For 7 crystals of four elements, the formation energy and density given here were obtained from revPBE calculations carried out with Quantum ESPRESSO.

```
crystal,formation energy (eV/atom),density (g/cm³)
Hf6SiSnB (P-6),-0.472,11.696
ZrPtRuSi2 (I-4m2),-0.847,9.263
Cr6SiSnB (P-6),0.043,6.930
ZrNiRuSi2 (I-4m2),-0.768,6.880
Zr6SiSnB (P-6),-0.534,6.471
Ti6SiSnB (P-6),-0.510,5.102
Sc6SiSnB (P-6),-0.432,3.834
```

Of all the crystals in the table, Hf6SiSnB shows the highest density (11.696 g/cm³) and Sc6SiSnB the lowest (3.834 g/cm³). The values give no clear sign that the density depends on the formation energy here. Going down the group in the series Ti6SiSnB 5.102 g/cm³, Zr6SiSnB 6.471 g/cm³, Hf6SiSnB 11.696 g/cm³, the density rises at each step.